In a series of unnamed-code calculations with PBEsol, the electron affinity, mean nearest-neighbour distance and band gap were determined for 16 films that contain oxygen, and the table summarizes the outcome.

| crystal | crystal structure | film | electron affinity (eV) | mean nearest-neighbour distance (Å) | band gap (eV) |
|---|---|---|---|---|---|
| ZnAlNO(100) | Pca2_1 | 5.5 Å | 3.43 | 1.786 | 2.12 |
| SrO2(100) | – | 10 Å, O at the surface | 1.52 | 1.806 | 2.52 |
| MgVO3(010) | Cmcm | 20.3 Å | 3.82 | 1.818 | 0.64 |
| ZnGeO3(001) | Pnma | 5.0 Å | 5.14 | 1.857 | 1.57 |
| Sr2SeO3(100) | – | 10 Å, Se at the surface | 3.66 | 1.954 | 1.38 |
| Ba2Cu2O3(100) | C2/m | 12.9 Å | 1.73 | 1.970 | 1.72 |
| HfO2(110) | Pca2_1 | 3.6 Å | 2.21 | 1.972 | 4.19 |
| SnO2(0001) | P3_121 | 6.3 Å | 6.41 | 1.978 | 1.44 |
| CaSnO3(11-20) | R-3 | 5.5 Å | 3.80 | 2.056 | 2.29 |
| ZrO2(101) | – | 15 Å, O at the surface | 3.21 | 2.070 | 3.61 |
| Ca2PtO4(100) | Pbam | 11.4 Å | 3.69 | 2.086 | 0.48 |
| Mg3ZnO4(110) | P4/mmm | 4.2 Å | 2.56 | 2.100 | 2.34 |
| CdO(10-10) | wurtzite | 9.4 Å | 5.34 | 2.122 | 0.36 |
| LiInO2(100) | I4_1/amd | 8.7 Å | 3.65 | 2.131 | 1.93 |
| La3YO6(11-20) | P3m1 | 3.8 Å | 1.41 | 2.194 | 2.81 |
| Gd2O3(11-20) | P-3m1 | 5.6 Å | 1.82 | 2.201 | 1.66 |

At the upper end of the band gap values stands HfO2(110) with 4.19 eV, and at the lower end stands CdO(10-10) with 0.36 eV. A general tendency emerges from the data, in that a smaller band gap is usually found in crystals with a larger electron affinity. Not all crystals follow the trend, as CaSnO3(11-20) and Gd2O3(11-20) show. The electron affinity is larger for CaSnO3(11-20) (3.80 eV versus 1.82 eV), but the band gap of CaSnO3(11-20), 2.29 eV, is larger than that of Gd2O3(11-20), 1.66 eV. The same kind of deviation also occurs for ZrO2(101) relative to Ba2Cu2O3(100), where a larger electron affinity (3.21 eV versus 1.73 eV) is accompanied by a band gap that is larger (3.61 eV versus 1.72 eV). For MgVO3(010) the electron affinity is 3.82 eV and for CaSnO3(11-20) it is 3.80 eV, so the two hardly differ, yet the band gap amounts to 0.64 eV in the first case and 2.29 eV in the second.